Table of formation energy, elastic constant C11 and elastic constant C44 for crystals that contain copper

SevenNet 0.13.0 was used to calculate the formation energy, elastic constant C11 and elastic constant C44 of 10 crystals that contain copper with SevenNet-l3i5, and the results were entered in the table.

```
crystal      structure  formation energy (eV/atom)  C11 (GPa)  C44 (GPa)
Co2Cu           I4/mmm                        0.04     327.71      113.9
Ta6CuAu           Pm-3                        0.06     296.97       34.7
Cu3Ru2            R-3m                        0.15     276.43       35.5
Al4NiCu         P4/mmm                       −0.26     199.13       45.8
Ni3CuSn2        P6/mmm                       −0.07     154.44       39.7
GaNiCuAu         F-43m                       −0.12     144.32       36.8
Al4CuRu           I422                       −0.41     139.74       30.1
Zr3Cu3AuPb2      P-62m                       −0.14     114.66       26.0
LiCuCl2         P4/mmm                       −1.05      62.58       21.5
ZrCdCu2Se4       I-42m                       −0.57      59.44       15.8
```

Cu3Ru2 showed the highest formation energy in the table (0.15 eV/atom), while the lowest formation energy, −1.05 eV/atom, was found for LiCuCl2. A higher formation energy mostly went together with a higher elastic constant C11. The tendency did not hold for Cu3Ru2 and Co2Cu. With a higher formation energy (0.15 eV/atom against 0.04 eV/atom), Cu3Ru2 nevertheless had the lower elastic constant C11 of the two (276.43 GPa against 327.71 GPa).